# Data for point defects in crystals that contain tellurium: gap between filled and empty levels and defect formation energy

For 12 point defects in crystals that contain tellurium, the gap between filled and empty levels and defect formation energy were calculated with r2SCAN, using GPAW. The values are given in the table below.

```
crystal      crystal structure                                                       defect  gap between filled and empty levels (eV)  defect formation energy (eV)
Zn4Te2SeS                P-42m                                 Se vacancy, cell of 31 atoms                                     1.924                         3.644
Cd4HgTe3Se2               Imm2                   Se vacancy (site 2 of 2), cell of 29 atoms                                     1.073                         2.927
BiSb3Te3S3                   –      S-on-Te antisite (site 1 of 3), sheet, cell of 20 atoms                                     0.956                        -0.173
BaTe                 CsCl type                            Te interstitial, cell of 33 atoms                                     0.716                         4.796
ZnCdTeSe                    Cm            Zn-on-Cd antisite (site 2 of 3), cell of 24 atoms                                     0.600                         0.027
BiSbTe3                      –  Te vacancy (next to 3 Bi and 3 Sb), sheet, cell of 19 atoms                                     0.443                         1.819
Ge2TeSe                     Cm            Te-on-Se antisite (site 2 of 3), cell of 36 atoms                                     0.378                         0.299
Cd2HgTe2Se                P3m1                          Hg-on-Se antisite, cell of 24 atoms                                     0.051                         2.963
Pb2TeSe                   P4mm         Pb vacancy (next to 4 Se and 2 Te), cell of 31 atoms                                     0.000                         2.391
AgAuTe4                   P2/c                            Te interstitial, cell of 25 atoms                                     0.000                         1.757
Ge2SnTe2Se                  Cm            Te-on-Ge antisite (site 2 of 2), cell of 24 atoms                                     0.000                         1.267
ZnHg2Te3                    Cm                   Hg vacancy (site 4 of 4), cell of 23 atoms                                     0.000                         1.634
```

In this set, the defect formation energy is highest for the Te interstitial in BaTe and lowest for the S-on-Te antisite in BiSb3Te3S3, with values of 4.796 eV and -0.173 eV. No consistent connection is found between the defect formation energy and the gap between filled and empty levels of the crystals listed. The Se vacancy in Cd4HgTe3Se2 and the Hg-on-Se antisite in Cd2HgTe2Se have nearly the same defect formation energy (2.927 eV and 2.963 eV), but clearly different values of the gap between filled and empty levels (1.073 eV and 0.051 eV).